This table gives calculated ionisation energy, band gap and mean nearest-neighbour distance for 15 films with (110) faces. All values come from PBEsol calculations that we run in VASP 6.6.1.

| crystal | crystal structure | film | ionisation energy (eV) | band gap (eV) | mean nearest-neighbour distance (Å) |
|---|---|---|---|---|---|
| SnSiO4(110) | C222_1 | 15.3 Å | 8.314 | 2.55 | 1.69 |
| CaV2O6(110) | C2/m | 13.7 Å | 7.363 | 2.56 | 1.76 |
| TiO2(110) | C2/m | 10.7 Å | 7.338 | 2.76 | 1.83 |
| MgF2(110) | rutile | 6.5 Å | 9.140 | 6.02 | 1.93 |
| SnO2(110) | I4_1/amd | 7.1 Å | 6.782 | 1.56 | 2.01 |
| AlAgSe2(110) | I-42d | 6.3 Å | 5.843 | 1.29 | 2.41 |
| ZrSnS4(110) | – | 8 Å, S at the surface | 6.191 | 0.89 | 2.44 |
| TiSnSe4(110) | Imma | 10.4 Å | 5.726 | 0.46 | 2.51 |
| In2AsP(110) | – | 9 Å, P at the surface | 5.116 | 0.89 | 2.56 |
| In2SbP(110) | – | 8 Å, Sb at the surface | 4.253 | 0.45 | 2.57 |
| Li2Te(110) | antifluorite | 11.5 Å | 5.096 | 2.53 | 2.75 |
| PbTe(110) | rock salt | 13.6 Å | 4.744 | 0.70 | 3.07 |
| BaS(110) | rock salt | 6.7 Å | 3.475 | 1.11 | 3.11 |
| RbK2Cl3(110) | I4/mmm | 9.5 Å | 6.136 | 4.90 | 3.12 |
| RbBr(110) | rock salt | 14.5 Å | 5.495 | 3.79 | 3.36 |

MgF2(110) has the highest ionisation energy in the table (9.140 eV), and BaS(110) has the lowest ionisation energy (3.475 eV). Most crystals follow one pattern here: the larger the mean nearest-neighbour distance, the lower the ionisation energy.

Compared with In2AsP(110), RbK2Cl3(110) goes against the trend. It has a larger mean nearest-neighbour distance, 3.12 Å instead of 2.56 Å, and still its ionisation energy of 6.136 eV is higher than the 5.116 eV of In2AsP(110). With a mean nearest-neighbour distance of 3.11 Å for BaS(110) and 3.12 Å for RbK2Cl3(110), the two crystals are almost equal in this respect, yet the ionisation energy is 3.475 eV for BaS(110) and 6.136 eV for RbK2Cl3(110).